# Calculated work function and density of states near the Fermi level of films that contain lanthanum

This memo reports the work function and density of states near the Fermi level of 11 films that contain lanthanum. All values were calculated with r2SCAN using VASP. All crystal structures had been relaxed with PBEsol before the present calculations were made.

```
crystal	crystal structure	film	work function (eV)	DOS within 0.2 eV of the Fermi level (states/eV per atom)
LaAu(010)	Cmcm	11.4 Å	2.7	0.908
La2C3I(001)	–	13 Å, I at the surface	2.8	0.261
Ca2La3(0001)	–	15 Å, Ca at the surface	3.2	2.140
CaLa2YCd4(110)	–	11 Å, Y at the surface	3.4	0.883
La5Al3Ga2Ge5(110)	–	8 Å, Ga at the surface	3.5	0.444
LaAl2Ge2(11-20)	–	8 Å, La at the surface	3.7	0.511
La3Cd4Hg2(11-20)	–	8 Å, Cd at the surface	3.8	0.803
LaCo2B2(100)	I4/mmm	7.1 Å	3.8	0.669
LaC2(001)	I4/mmm	9.8 Å	4.0	0.383
LaCo2P2(101)	I4/mmm	7.1 Å	4.2	0.548
LaRu2P2(101)	I4/mmm	7.5 Å	4.7	0.724
```

The density of states near the Fermi level and the work function of these crystals do not appear to be related in any clear way. At 2.140 states/eV per atom, the density of states near the Fermi level of Ca2La3(0001) is the highest in this set. That of La2C3I(001), at 0.261 states/eV per atom, is the lowest.